**Crystals of space group R3m: calculated minimum direct gaps**

The minimum direct gaps given below for 9 crystals of space group R3m were obtained from SCAN calculations performed with VASP. All calculations used structures that had been relaxed beforehand with PBE+D3(BJ). Unlike the other columns, the mean atomic mass is obtained from the formula alone and not from the calculations.

```
crystal	minimum direct gap (eV)	mean atomic mass (u)
Al2SeS	2.808	41.2
Zr2BrN2Cl	2.412	54.3
WS2	2.000	82.7
WSeS	1.889	98.3
Sc2TeSe2	1.264	75.1
Sc2HgTe2S2	0.922	87.1
ScBiTeSe2	0.658	107.9
Bi3SbS6	0.573	94.1
Ga2TeSe	0.523	86.5
```

The minimum direct gap and the mean atomic mass are inversely correlated in this set: a larger minimum direct gap is mostly accompanied by a lower mean atomic mass. The trend does not hold for WSeS and Ga2TeSe. The minimum direct gap is larger for WSeS (1.889 eV) than for Ga2TeSe (0.523 eV), but the mean atomic mass of WSeS, 98.3 u, is higher than the 86.5 u of Ga2TeSe. Al2SeS shows the largest minimum direct gap of all entries, 2.808 eV. At the other end of the range lies Ga2TeSe, with 0.523 eV.